The values of mean nearest-neighbour distance and transverse speed of sound below were calculated, not measured. They cover 14 crystals of space group C2/m that contain nitrogen and were obtained with PET-OMat-S in UPET. Unlike the other columns, the mean atomic mass follows from the formula and was not calculated.

| crystal | mean atomic mass (u) | mean nearest-neighbour distance (Å) | transverse speed of sound (km/s) |
|---|---|---|---|
| Nb4C3N2 | 48.41 | 2.1029 | 3.866 |
| Zr5Hf2N7 | 65.08 | 2.2639 | 3.810 |
| ScInN2 | 46.95 | 2.2768 | 4.055 |
| Sc2Al3InN6 | 30.81 | 2.0041 | 4.707 |
| Hf2SiN3 | 71.18 | 2.0558 | 3.606 |
| Zr5SnN6 | 54.91 | 2.2605 | 3.518 |
| Hf4CN3 | 96.00 | 2.2674 | 3.357 |
| YScInN3 | 48.45 | 2.2716 | 3.990 |
| ScAl2Ga2N5 | 30.84 | 2.0588 | 5.012 |
| AlAuC2N4 | 38.00 | 1.4209 | 2.992 |
| ZrHf2Sn3N8 | 65.46 | 2.1375 | 3.446 |
| Y3Al4N7 | 33.76 | 2.0720 | 4.440 |
| ZrTi2N3 | 38.16 | 2.1482 | 4.733 |
| V3CN2 | 32.14 | 2.0365 | 5.212 |

Of all entries, V3CN2 has the highest transverse speed of sound (5.212 km/s). AlAuC2N4 has the lowest (2.992 km/s). Crystals with a higher mean atomic mass mostly have a lower transverse speed of sound. Zr5Hf2N7 and AlAuC2N4 go against the tendency. The mean atomic mass is higher for Zr5Hf2N7, at 65.08 u against 38.00 u. Its transverse speed of sound is still higher, at 3.810 km/s against 2.992 km/s.